The table lists the ionisation energy and mean nearest-neighbour distance of 11 sheets that contain tellurium. All values were calculated with r2SCAN in VASP 6.6.1.

| crystal | ionisation energy (eV) | mean nearest-neighbour distance (Å) |
|---|---|---|
| Zr4Te5Se3 | 4.98 | 2.7825 |
| HfTeSe | 5.02 | 2.7430 |
| WMoTe2S2 | 5.24 | 2.5177 |
| VTe2 | 5.32 | 2.7256 |
| In2PbTe4 | 5.45 | 3.0218 |
| Al2Te3 | 5.55 | 2.7495 |
| Zr2SnTeSe3S2 | 5.59 | 2.6417 |
| GaIn5Te6 | 5.60 | 2.7487 |
| Bi2Te2Se | 5.70 | 3.0595 |
| ThTe2I2 | 5.72 | 3.0068 |
| Al4GaInTe3Se3 | 5.78 | 2.5131 |

A crystal's mean nearest-neighbour distance gives no clear hint of its ionisation energy in this set. Sorted by ionisation energy, the table starts with Zr4Te5Se3 at 4.98 eV. It ends with Al4GaInTe3Se3 at 5.78 eV.